### Table of longitudinal speed of sound, lattice parameter a and Debye temperature for crystals of space group Pm-3m that contain phosphorus

The longitudinal speed of sound, lattice parameter a and Debye temperature given here for 7 crystals of space group Pm-3m that contain phosphorus were calculated, with SevenNet-0 as the method and SevenNet 0.13.0 as the code.

```
crystal  longitudinal speed of sound (km/s)  a (Å)  elastic Debye temperature (K)
Al4AsP3                                7.49  5.134                            535
Ca3PF3                                 6.57  5.333                            440
Al4As3P                                5.71  5.247                            390
Y3InP4                                 5.62  5.676                            354
Ca3GeP                                 5.46  5.382                            324
Sn4AsP3                                4.36  5.637                            291
Sn4As3P                                3.62  5.771                            239
```

As a rule, the lattice parameter a tends to be smaller where the longitudinal speed of sound is higher. Against the tendency, the lattice parameter a of Ca3PF3 is larger than that of Al4As3P (5.333 Å against 5.247 Å), even though Ca3PF3 has the higher longitudinal speed of sound (6.57 km/s against 5.71 km/s). Sn4As3P has the largest lattice parameter a in the table, 5.771 Å, and Al4AsP3 the smallest, 5.134 Å.